### Calculated density and volume per atom for crystals of three elements

The 10 crystals of three elements in the table come with their density and volume per atom. These are PBEsol results from Quantum ESPRESSO. The mean atomic mass is not a calculated result. It follows from the formula.

| crystal | density (g/cm³) | mean atomic mass (u) | volume per atom (Å³) |
|---|---|---|---|
| Pb2TeSe (R-3m) | 8.39 | 155.24 | 30.72 |
| BaPtSi (P2_13) | 8.26 | 120.17 | 24.15 |
| HfTaC2 (P-4m2) | 10.91 | 95.87 | 14.59 |
| Ni2CuSn (Ama2) | 9.71 | 74.91 | 12.82 |
| Mg3Sb2As4 (P-43m) | 4.09 | 68.46 | 27.81 |
| TaNb2N3 (Cm) | 10.64 | 68.13 | 10.64 |
| InCuO (C2/m) | 6.56 | 64.79 | 16.39 |
| Al3GaO6 (R32) | 4.61 | 24.67 | 8.88 |
| YB3C3 (R3m) | 3.89 | 22.48 | 9.60 |
| Ca2RuH6 (Fm-3m) | 3.44 | 20.81 | 10.03 |

The largest volume per atom in the table belongs to Pb2TeSe, at 30.72 Å³. The smallest belongs to Al3GaO6, at 8.88 Å³. A higher mean atomic mass mostly goes with a larger volume per atom here. Compare HfTaC2 (mean atomic mass 95.87 u, volume per atom 14.59 Å³) with Mg3Sb2As4 (mean atomic mass 68.46 u, volume per atom 27.81 Å³). Here the crystal with the higher mean atomic mass has the smaller volume per atom. Likewise, Ni2CuSn and InCuO do not follow the tendency. The mean atomic mass is higher for Ni2CuSn (74.91 u) than for InCuO (64.79 u). The volume per atom of Ni2CuSn is nonetheless smaller (12.82 Å³ vs. 16.39 Å³).